We ran PBEsol in SIESTA 5.4.2 on 9 sheets that contain arsenic. What came out is the band gap and mean nearest-neighbour distance you see in the table.

| crystal | band gap (eV) | mean nearest-neighbour distance (Å) |
|---|---|---|
| Sb2AsPO8 | 3.13 | 1.7123 |
| SbAsTe2Se | 0.72 | 2.9010 |
| NbVAs2Br2 | 0.00 | 2.5318 |
| TaVAs2Br2 | 0.00 | 2.5386 |
| LuTlAsCl | 1.72 | 2.8041 |
| TaNbV2As4Br4 | 0.00 | 2.5350 |
| SbAsI6 | 2.06 | 2.9020 |
| LuInAsCl | 1.61 | 2.7844 |
| BAs | 0.86 | 1.9629 |

Split the table. The 3 crystals that contain vanadium have a mean band gap of 0.00 eV. The others have 1.68 eV. The band gap doesn't tell you much about the mean nearest-neighbour distance here. They aren't related in any clear way.